## Table of distance to the site's neighbours, density of states near the Fermi level and change in volume per atom for point defects in crystals that contain germanium

Listed below are 9 point defects in crystals that contain germanium and their distance to the site's neighbours, density of states near the Fermi level and change in volume per atom, each computed in VASP with rev-vdW-DF2.

| crystal | crystal structure | defect | mean distance to neighbours (Å) | DOS within 0.4 eV of the Fermi level (states/eV per atom) | change in volume (%) |
|---|---|---|---|---|---|
| AuGe2SbTe5 | P3m1 | Pb-doped, cell of 36 atoms | 3.188 | 0.5 | 0.59 |
| PtGeSb2Te5 | P3m1 | 12.5% Sn | 3.146 | 0.5 | 0.46 |
| GeSnSe4 | P-3m1 | Al-doped, cell of 24 atoms | 2.591 | 0.5 | -3.75 |
| GeSn | Fmmm | 10% Zn, +3% biaxial strain in the (001) plane | 2.811 | 0.4 | -1.53 |
| In2GeTe4 | R3m | 25% Br | 3.205 | 0.4 | 2.44 |
| GaGe2SbTe5 | P3m1 | 12.5% In | 3.029 | 0.3 | 0.93 |
| GaGe2BiTe5 | P3m1 | 20% Br | 3.261 | 0.3 | 2.19 |
| GeSnPbC | R3m | 14.3% Ga | 2.629 | 0.2 | -0.32 |
| ScGeSbTe4 | R3m | As-doped, cell of 28 atoms | 2.673 | 0.1 | -2.16 |

The changes in volume per atom range from -3.75 % for Al-doped GeSnSe4 to 2.44 % for In2GeTe4 with 25% Br. A broad positive relation between distance to the site's neighbours and change in volume per atom is observed: a larger distance to the site's neighbours mostly goes with a larger change in volume per atom. This does not hold for Pb-doped AuGe2SbTe5 compared with GaGe2SbTe5 with 12.5% In. With a larger distance to the site's neighbours, 3.188 Å versus 3.029 Å, Pb-doped AuGe2SbTe5 nonetheless has a smaller change in volume per atom, 0.59 % versus 0.93 %. For the subset of 6 crystals that contain tellurium, the average change in volume per atom amounts to 0.74 %, whereas the other crystals average -1.87 %.